Calculated minimum optical phonon frequencies for crystals of the NiAs type that contain copper

For this comparison I took 6 crystals of the NiAs type that contain copper and calculated their minimum optical phonon frequencies with PBE, using VASP 6.6.1. The mean atomic mass is not a result of the calculations. I read it off the formula.

```
crystal	mean atomic mass (u)	min. optical phonon at Γ (cm⁻¹)
CuBi	136	53.31
CoCu	61	82.42
CuSn	91	104.81
TiCu	56	122.17
NbCu	78	132.79
AlCu	45	146.46
```

The minimum optical phonon frequencies range from 53.31 cm⁻¹ for CuBi up to 146.46 cm⁻¹ for AlCu. Crystals with a higher mean atomic mass mostly turn out to have a lower minimum optical phonon frequency. The rule does not hold for CuSn compared with CoCu. Its mean atomic mass is higher (91 u versus 61 u), but its minimum optical phonon frequency is higher (104.81 cm⁻¹ versus 82.42 cm⁻¹).